### Comparison of crystals of two elements by longitudinal speed of sound and volume per atom

We calculate longitudinal speed of sound and volume per atom for 14 crystals of two elements with EAM, using LAMMPS 22 Jul 2025, and list them below.

| crystal | structure | longitudinal speed of sound (km/s) | volume per atom (Å³) |
|---|---|---|---|
| Fe5Ni | Cmmm | 5.7 | 11.51 |
| Co9Ag | Amm2 | 5.3 | 11.81 |
| TaFe3 | Fm-3m | 5.1 | 12.08 |
| TaW6 | R-3 | 5.0 | 16.10 |
| Co3Ag | P-6m2 | 4.9 | 12.78 |
| TaW2 | I4/mmm | 4.8 | 16.44 |
| Cu3Ag | Cu3Au type | 4.8 | 13.27 |
| Al3Cu5 | P-6m2 | 4.6 | 14.53 |
| AgPd3 | Cmmm | 4.4 | 15.17 |
| NiPt3 | Cu3Au type | 4.3 | 13.87 |
| Ta3W | Fm-3m | 4.3 | 17.34 |
| Ta8Pd | I4/mmm | 4.1 | 17.94 |
| Ag4Pt | R-3m | 3.7 | 16.27 |
| AgAu4 | R-3m | 3.3 | 16.92 |

The volume per atom is largest for Ta8Pd, at 17.94 Å³, and smallest for Fe5Ni, at 11.51 Å³. Crystals with a higher longitudinal speed of sound tend to have a smaller volume per atom. Compare TaW2 with NiPt3: the longitudinal speed of sound of TaW2 is higher at 4.8 km/s (against 4.3 km/s), but its volume per atom of 16.44 Å³ is larger than the 13.87 Å³ of NiPt3.